Here 8 films that contain sulfur are set out with their band gap, density of states near the Fermi level, surface energy and mean nearest-neighbour distance. None of these figures is measured: each was computed with PBEsol in VASP.

```
crystal        crystal structure    film  band gap (eV)  DOS within 0.2 eV of the Fermi level (states/eV per atom)  surface energy (J/m²)  mean nearest-neighbour distance (Å)
Pt3Se4S2(010)               C2/m   3.7 Å           0.00                                                      0.371                   0.69                                2.336
NbS2(100)                 rutile   6.0 Å           0.00                                                      0.582                  -0.07                                2.442
TlNi2S2(100)              I4/mmm   5.6 Å           0.00                                                      0.871                   0.55                                2.307
Ta4SeS(110)                 P4mm   9.4 Å           0.00                                                      0.568                   1.63                                2.569
Cd2SeS(110)               P4/mmm   8.3 Å           0.00                                                      0.134                   0.34                                2.698
BaNiS2(100)               P4/nmm   4.3 Å           0.00                                                      0.897                   0.68                                2.384
TlCu2S2(101)              I4/mmm  10.7 Å           0.00                                                      0.519                   0.45                                2.436
V4GaS8(001)                F-43m   9.5 Å           0.00                                                      0.618                   0.43                                2.255
```

Knowing the surface energy of a crystal in this table tells us little about its mean nearest-neighbour distance. If we group together the 3 crystals that contain selenium, their surface energies average 0.89 J/m². The other crystals average 0.41 J/m². No crystal in the table exceeds the surface energy of Ta4SeS(110), which is 1.63 J/m², and none falls below that of NbS2(100), which is -0.07 J/m².